Calculated lattice parameter a and shear modulus for crystals of space group Pm-3m

The numbers below are calculated, not measured. They give lattice parameter a and shear modulus for 7 crystals of space group Pm-3m, from MACE-MPA-0+D3(BJ) runs in MACE 0.3.16.

| crystal | a (Å) | shear modulus (GPa) |
|---|---|---|
| Ca3ZnO4 | 4.6795 | 77.2 |
| Sr3ZnO4 | 4.9995 | 64.7 |
| CaSn3S4 | 5.7672 | 21.4 |
| CaSn3Se3S | 5.9166 | 21.1 |
| CaSn3Se4 | 5.9583 | 20.4 |
| Ba4TeSe3 | 6.7033 | 23.5 |
| K8SeO3 | 6.7324 | 7.3 |

If you sort by lattice parameter a, the shear modulus mostly drops as you go. A larger lattice parameter a tends to mean a lower shear modulus. It doesn't hold for every pair. Ba4TeSe3 has a lattice parameter a of 6.7033 Å and CaSn3Se3S one of 5.9166 Å. Still, the shear modulus of Ba4TeSe3 (23.5 GPa) is higher than that of CaSn3Se3S (21.1 GPa). The mean shear modulus is 18.1 GPa for the 4 crystals that contain selenium. For all others it is 54.4 GPa. For shear modulus, Ca3ZnO4 is at the top with 77.2 GPa. K8SeO3 is at the bottom with 7.3 GPa.